The table lists the volume per atom and formation energy of 10 crystals that contain gallium, calculated with LDA in Quantum ESPRESSO. The mean atomic mass is not a calculated result. It follows from the chemical formula.

```json
[
  {"crystal": "GaSb", "structure": "zinc blende", "mean atomic mass (u)": 96, "volume per atom (Å³)": 27.58, "formation energy (eV/atom)": -0.13},
  {"crystal": "GaInAs2", "structure": "P-4m2", "mean atomic mass (u)": 84, "volume per atom (Å³)": 24.66, "formation energy (eV/atom)": -0.24},
  {"crystal": "Ga3SbAs2", "structure": "I-4m2", "mean atomic mass (u)": 80, "volume per atom (Å³)": 23.90, "formation energy (eV/atom)": -0.22},
  {"crystal": "Ga3InSbP3", "structure": "Pmm2", "mean atomic mass (u)": 67, "volume per atom (Å³)": 22.61, "formation energy (eV/atom)": -0.24},
  {"crystal": "NaGaSi", "structure": "P4/nmm", "mean atomic mass (u)": 40, "volume per atom (Å³)": 19.77, "formation energy (eV/atom)": -0.05},
  {"crystal": "GaP", "structure": "NiAs type", "mean atomic mass (u)": 50, "volume per atom (Å³)": 16.25, "formation energy (eV/atom)": -0.02},
  {"crystal": "Ga6AsP2N3", "structure": "P31m", "mean atomic mass (u)": 50, "volume per atom (Å³)": 15.43, "formation energy (eV/atom)": -0.27},
  {"crystal": "GaRu", "structure": "CsCl type", "mean atomic mass (u)": 85, "volume per atom (Å³)": 13.04, "formation energy (eV/atom)": -0.30},
  {"crystal": "Al2GaN3", "structure": "P3m1", "mean atomic mass (u)": 28, "volume per atom (Å³)": 10.55, "formation energy (eV/atom)": -1.41},
  {"crystal": "ScGaO3", "structure": "R3c", "mean atomic mass (u)": 33, "volume per atom (Å³)": 10.28, "formation energy (eV/atom)": -3.03}
]
```

The extremes of formation energy are -0.02 eV/atom for GaP and -3.03 eV/atom for ScGaO3. Most crystals with a larger volume per atom also show a higher formation energy. The tendency does not hold for GaInAs2 and GaP. Although GaInAs2 has the larger volume per atom, 24.66 Å³ against 16.25 Å³, its formation energy of -0.24 eV/atom is lower than the -0.02 eV/atom of GaP.